VASP calculations with rSCAN gave the minimum direct gaps of the 8 crystals that contain indium tabulated below. The crystal structures were relaxed beforehand with r2SCAN. The mean atomic mass is taken from the formula, not from any calculation.

```json
[
  {"crystal": "InP3O9 (Cc)", "mean atomic mass (u)": 27.06, "minimum direct gap (eV)": 5.42},
  {"crystal": "ScAl2In3N6 (C2)", "mean atomic mass (u)": 43.95, "minimum direct gap (eV)": 2.50},
  {"crystal": "Y2ScIn3N6 (C2)", "mean atomic mass (u)": 54.27, "minimum direct gap (eV)": 1.78},
  {"crystal": "GaInP2 (R3m)", "mean atomic mass (u)": 61.62, "minimum direct gap (eV)": 1.05},
  {"crystal": "Sc2InN3 (I4/mmm)", "mean atomic mass (u)": 41.13, "minimum direct gap (eV)": 0.95},
  {"crystal": "InAlSb2 (P3m1)", "mean atomic mass (u)": 96.33, "minimum direct gap (eV)": 0.80},
  {"crystal": "AlIn2SbP2 (P3m1)", "mean atomic mass (u)": 73.39, "minimum direct gap (eV)": 0.57},
  {"crystal": "AlIn2Sb3 (P3m1)", "mean atomic mass (u)": 103.65, "minimum direct gap (eV)": 0.50}
]
```

- InP3O9 has the largest minimum direct gap in the table (5.42 eV), AlIn2Sb3 the smallest minimum direct gap (0.50 eV).
- Where the minimum direct gap is larger, the mean atomic mass is mostly lower.
- Against this, Y2ScIn3N6 has a larger minimum direct gap than Sc2InN3 (1.78 eV against 0.95 eV) but a higher mean atomic mass (54.27 u against 41.13 u).
- Averaged over the 3 crystals that contain antimony, the minimum direct gap is 0.62 eV. Over the others it is 2.34 eV.